We calculated the formation energy, net spin moment per atom and band gap on the k-point mesh of 9 crystals that contain aluminium with PBE+U. The calculations were run in VASP 6.6.1, and the results are collected in the table below. Zero stands for any gap under 0.1 eV.

| crystal | structure | formation energy (eV/atom) | net moment per atom (μB) | gap on the k-point mesh (eV) |
|---|---|---|---|---|
| Gd3Al5SnO14 | P321 | -3.406 | 0.913 | 3.7 |
| Mn2AlF9 | C2/c | -3.132 | 0.667 | 1.5 |
| Mn3Al2InO9 | Cmc2_1 | -2.320 | 0.000 | 1.2 |
| Li2Mn3AlO8 | P2/c | -2.343 | 0.714 | 0.6 |
| Mn2AlO3F | Pnma | -2.517 | 0.000 | 0.4 |
| EuAl4Ga4Fe4 | I4/mmm | -0.284 | 0.055 | 0.0 |
| Gd2Al6PtSi4 | R-3m | -0.516 | 1.098 | 0.0 |
| Li3EuAl8 | Cmmm | -0.104 | 0.000 | 0.0 |
| Eu2Mn5Al12 | R-3m | -0.229 | 0.231 | 0.0 |

As a rule, crystals with a higher formation energy have a smaller band gap on the k-point mesh, though the tendency is not strict. Mn3Al2InO9 and Mn2AlO3F show an exception. The formation energy is higher for Mn3Al2InO9 (-2.320 eV/atom, against -2.517 eV/atom for Mn2AlO3F), yet the band gap on the k-point mesh of Mn3Al2InO9 is larger: 1.2 eV against 0.4 eV. Of the crystals listed, 3 contain europium. Their mean band gap on the k-point mesh is 0.0 eV, while that of the others is 1.2 eV.